The table below lists the net spin moment per atom and band gap of 9 crystals of space group R-3c that contain oxygen, all calculated with PBEsol in GPAW.

| crystal | net moment per atom (μB) | band gap (eV) |
|---|---|---|
| MnCO3 | 0.000 | 2.080 |
| NiCO3 | 0.000 | 1.469 |
| LaCrO3 | 0.000 | 1.342 |
| Ca3TiNiO6 | 0.182 | 0.971 |
| Sr3FeIrO6 | 0.454 | 0.224 |
| Sr3CoIrO6 | 0.362 | 0.000 |
| VBO3 | 0.400 | 0.000 |
| InFeO3 | 0.485 | 0.000 |
| CeCoO3 | 0.200 | 0.000 |

Crystals with a larger net spin moment per atom tend to have a smaller band gap, though the trend is not strict. One pair that goes against the trend is Sr3FeIrO6 and CeCoO3. The net spin moment per atom is 0.454 μB for Sr3FeIrO6 and 0.200 μB for CeCoO3, while the band gap is 0.224 eV and 0.000 eV, so the band gap of Sr3FeIrO6 is larger despite its larger net spin moment per atom.